**Computed layer spacing and ionisation energy for a set of sheets that contain sulfur**

Here the calculated layer spacing and ionisation energy are shown for 7 sheets that contain sulfur. The values come from LDA calculations carried out in Quantum ESPRESSO 7.5.

```
crystal                   form  layer spacing (Å)  ionisation energy (eV)
WS2                   4 layers              6.075                   5.305
MoS2                  3 layers              6.029                   5.506
PtS2                  2 layers              4.582                   5.606
ZrSeS    turned 180°, S over S              5.909                   5.907
ZrS2                  5 layers              5.648                   6.337
HfS2     turned 180°, S over S              6.257                   6.382
SiS2                  2 layers              5.724                   6.523
```

Looking at the ionisation energy column, SiS2 comes out on top with 6.523 eV and WS2 at the bottom with 5.305 eV. There is no clear connection here between the ionisation energy and the layer spacing.